**Results for crystals of space group Cmcm, volume per atom and band gap**

Calculated volume per atom and band gap are given for 8 crystals of space group Cmcm. The calculations were done with revPBE in SIESTA.

| crystal | volume per atom (Å³) | band gap (eV) |
|---|---|---|
| Na2ZnGe | 24.53 | 0.0 |
| V3N5 | 10.87 | 0.0 |
| Zn2InN | 17.32 | 0.0 |
| InCd2N | 21.31 | 0.0 |
| Nb3N5 | 13.18 | 0.8 |
| Ta3N5 | 13.11 | 1.2 |
| WO3 | 14.51 | 1.4 |
| SrO2 | 18.05 | 2.7 |

For V3N5 0.0 eV, Nb3N5 0.8 eV, Ta3N5 1.2 eV, a single element moves down its group. Each step raises the band gap. In this table, no clear relation is seen between band gap and volume per atom. Of these crystals, 5 contain nitrogen. Their mean band gap is 0.4 eV. For the others, it is 1.4 eV.